For 8 films that contain gallium, the surface energy, ionisation energy, mean nearest-neighbour distance and minimum direct gap were computed with PBEsol, using the unnamed code. The results are given in the table.

| crystal | crystal structure | film | surface energy (J/m²) | ionisation energy (eV) | mean nearest-neighbour distance (Å) | minimum direct gap (eV) |
|---|---|---|---|---|---|---|
| Zn2GaNO2(100) | Cmc2_1 | 4.8 Å | 0.9 | 5.55 | 1.897 | 1.703 |
| Al3GaP2N2(11-20) | P3m1 | 5.2 Å | 0.8 | 5.45 | 2.032 | 1.452 |
| GaInF6(11-20) | R-3 | 5.2 Å | 0.7 | 9.83 | 1.862 | 3.852 |
| Ga4SbAsP2(11-20) | R3m | 10.0 Å | 0.6 | 4.88 | 2.401 | 0.823 |
| GaIn2P3(11-20) | P3m1 | 4.1 Å | 0.6 | 5.49 | 2.390 | 1.966 |
| AlGa2In3As3P3(010) | Cm | 12.2 Å | 0.5 | 5.04 | 2.435 | 1.132 |
| GaInAsP(010) | Cm | 4.1 Å | 0.5 | 5.30 | 2.384 | 1.888 |
| GaInTe2(11-20) | R-3m | 4.2 Å | 0.2 | 5.20 | 2.789 | 0.436 |

Crystals with a larger minimum direct gap mostly have a higher ionisation energy as well, though this is a tendency and not a strict rule. The trend does not hold for Ga4SbAsP2(11-20) and GaInTe2(11-20). The minimum direct gap is 0.823 eV for Ga4SbAsP2(11-20) and 0.436 eV for GaInTe2(11-20), while the ionisation energy is 4.88 eV and 5.20 eV respectively, so the ionisation energy of Ga4SbAsP2(11-20) is lower. Looking at the minimum direct gap column, the largest value is 3.852 eV for GaInF6(11-20) and the smallest is 0.436 eV for GaInTe2(11-20).